### Calculated electron affinity, ionisation energy and minimum direct gap of films that contain cadmium

For each of 11 films that contain cadmium, the table gives the electron affinity, ionisation energy and minimum direct gap as calculated with PBE+D3 in CP2K. Crystal structures were relaxed beforehand with PBEsol.

| crystal | crystal structure | film | electron affinity (eV) | ionisation energy (eV) | minimum direct gap (eV) |
|---|---|---|---|---|---|
| Cd2Ge2BiAs3(110) | – | 8 Å, Bi at the surface | 3.91 | 4.3 | 0.675 |
| CdAs(010) | Pbca | 7.8 Å | 3.75 | 4.5 | 0.788 |
| CdGeAs2(110) | – | 8 Å, As at the surface | 4.20 | 4.8 | 0.833 |
| CdHgTeSe(11-20) | R3m | 8.9 Å | 4.14 | 5.2 | 1.034 |
| Cd2TeSe(11-20) | R3m | 8.9 Å | 4.02 | 5.4 | 1.424 |
| Zn2Cd2TeSe3(010) | Cm | 10.5 Å | 3.97 | 5.5 | 1.480 |
| Zn3Cd2Te2S3(11-20) | R3m | 6.1 Å | 3.66 | 5.6 | 1.924 |
| AlInCdO4(11-20) | R3m | 8.3 Å | 4.68 | 5.9 | 1.290 |
| Cd2SnO4(010) | Pbam | 10.0 Å | 5.23 | 5.9 | 0.723 |
| CdO(11-20) | wurtzite | 3.6 Å | 4.69 | 6.0 | 1.402 |
| Cd2As2O7(110) | C2/m | 16.4 Å | 5.40 | 7.3 | 2.093 |

Of the crystals listed, Cd2As2O7(110) has the largest electron affinity (5.40 eV) and Zn3Cd2Te2S3(11-20) the smallest (3.66 eV). A larger electron affinity mostly goes with a higher ionisation energy in these crystals.

A deviation: CdGeAs2(110) has electron affinity 4.20 eV and ionisation energy 4.8 eV, while Zn3Cd2Te2S3(11-20) has electron affinity 3.66 eV and ionisation energy 5.6 eV. Although the electron affinity of CdGeAs2(110) is larger, its ionisation energy is lower. The 4 crystals that contain oxygen have a mean electron affinity of 5.00 eV, the remaining ones 3.95 eV.